This table gives calculated values, not measured ones: the formation energy, mean nearest-neighbour distance and Debye temperature of 7 crystals of space group I-4, obtained with PET-OMat-S in UPET 0.3.1.

```
crystal      formation energy (eV/atom)  mean nearest-neighbour distance (Å)  elastic Debye temperature (K)
Si9C                             0.0602                               2.1427                          663.8
Li2AlGaTe4                      -0.6837                               2.6823                          192.7
HfSn5N8                         -0.0156                               2.0628                          322.7
GaInCdSiAs4                     -0.1920                               2.4790                          275.8
Zn2GeSnAs4                      -0.1650                               2.5080                          284.1
SiGeS4                          -0.4862                               2.1652                          282.6
InTlCu2S4                       -0.3627                               2.3806                          248.6
```

In general, the formation energy rises with the Debye temperature, although not in every case. Counter to this tendency, the formation energy of SiGeS4 (-0.4862 eV/atom) is lower than that of GaInCdSiAs4 (-0.1920 eV/atom), even though the Debye temperature of SiGeS4 is higher (282.6 K vs 275.8 K).

Some of the crystals here exist only on paper, and calculations like these do not tell which of them can be made.